Gallium vacancies in crystals that contain antimony compared by density of states near the Fermi level, outward shift of the neighbours and maximum shift of a host atom

The table lists the density of states near the Fermi level, outward shift of the neighbours and maximum shift of a host atom of 6 gallium vacancies in crystals that contain antimony, all calculated with r2SCAN in the unnamed plane-wave code.

| crystal | crystal structure | defect | DOS within 0.4 eV of the Fermi level (states/eV per atom) | mean outward shift of neighbours (Å) | max. shift of a host atom (Å) |
|---|---|---|---|---|---|
| Ga2In2Sb3As | R3m | Ga vacancy (next to 1 As and 3 Sb), cell of 31 atoms | 0.250 | −0.182 | 0.26 |
| GaBSb2 | P3m1 | Ga vacancy (site 2 of 2), cell of 31 atoms | 0.144 | −0.303 | 0.34 |
| AlGaSbP | R3m | Ga vacancy, −2.25% biaxial strain in the (0001) plane, cell of 27 atoms | 0.236 | −0.170 | 0.50 |
| Ga3InSb2As2 | Pmm2 | Ga vacancy (site 1 of 2), cell of 31 atoms | 0.275 | −0.251 | 0.52 |
| Ga4In2Sb3P3 | Pmm2 | Ga vacancy (next to 4 P), cell of 23 atoms | 0.224 | −0.278 | 0.57 |
| Ga4In2Sb5As | Pm | Ga vacancy (site 3 of 4), cell of 23 atoms | 0.148 | −0.510 | 2.14 |

Of the crystals in the table, the Ga vacancy in AlGaSbP has the largest outward shift of the neighbours, at −0.170 Å, while the Ga vacancy in Ga4In2Sb5As has the smallest, at −0.510 Å. Crystals with a higher density of states near the Fermi level tend to have a larger outward shift of the neighbours as well. Not every pair fits, however. Compared with the Ga vacancy in AlGaSbP, the Ga vacancy in Ga3InSb2As2 has the higher density of states near the Fermi level, 0.275 states/eV per atom against 0.236 states/eV per atom, and still its outward shift of the neighbours of −0.251 Å is smaller than the −0.170 Å of the Ga vacancy in AlGaSbP.